**Calculated c-axis Drude plasma energy and c-axis product of resistivity and mean free path of crystals of two elements**

The following table gives c-axis Drude plasma energy and c-axis product of resistivity and mean free path for 8 crystals of two elements. The values were obtained with LDA, as implemented in FLEUR MaX-R8.1. The structures used here had been relaxed with PBEsol in a previous step. The column with the mean atomic mass follows from the formula alone.

```
crystal,c-axis Drude plasma energy (eV),c-axis product of resistivity and mean free path (×10⁻¹⁶ Ω m²),mean atomic mass (u)
WC (WC type),3.3,27.34,98
ZrH2 (I4/mmm),3.9,17.88,31
MoC (WC type),3.9,18.47,54
CuPt (R-3m),5.0,14.22,129
AgPt (P4/mmm),5.2,15.35,151
AlCu (WC type),6.4,12.22,45
LiAg (R-3m),6.5,11.29,57
AlIn (P4/mmm),12.7,5.03,71
```

As a tendency, the c-axis product of resistivity and mean free path is smaller for the crystals with a higher c-axis Drude plasma energy. AgPt and CuPt run against this tendency. The c-axis Drude plasma energy is 5.2 eV for AgPt and 5.0 eV for CuPt, but the c-axis product of resistivity and mean free path of AgPt, 15.35 ×10⁻¹⁶ Ω m², is larger than that of CuPt, 14.22 ×10⁻¹⁶ Ω m². AlIn shows the highest c-axis Drude plasma energy in the table, 12.7 eV, while WC shows the lowest, 3.3 eV.